My calculations with revPBE+D3(BJ) in CP2K gave the minimum direct gap and ionisation energy of the 8 films that contain aluminium shown in the table. The crystal structures used here had already been relaxed with PBEsol.

| crystal | crystal structure | film | minimum direct gap (eV) | ionisation energy (eV) |
|---|---|---|---|---|
| Al2O3(100) | C2/m | 5.7 Å | 4.41 | 6.98 |
| La2AlGaO6(100) | I4/m | 5.4 Å | 3.59 | 5.63 |
| GaAlP2(010) | Pmc2_1 | 6.7 Å | 1.85 | 5.49 |
| AlP(110) | zinc blende | 15.5 Å | 1.70 | 5.76 |
| Al2Ga2InAs5(100) | I-4m2 | 4.1 Å | 1.45 | 4.97 |
| GaAlAs2(11-20) | R3m | 12.1 Å | 1.33 | 5.07 |
| AlGaBP3(010) | Imm2 | 7.2 Å | 0.99 | 4.96 |
| AlCuTe2(11-20) | P3m1 | 6.4 Å | 0.35 | 5.03 |

There is a rough trend in the table. The crystals with a higher ionisation energy usually also have a larger minimum direct gap. An example that breaks the pattern is AlP(110) compared with La2AlGaO6(100). Its ionisation energy (5.76 eV) is higher than that of La2AlGaO6(100) (5.63 eV), and still its minimum direct gap (1.70 eV) is smaller than the 3.59 eV of La2AlGaO6(100). Of all the crystals in the table, Al2O3(100) has the largest minimum direct gap (4.41 eV) and AlCuTe2(11-20) the smallest (0.35 eV).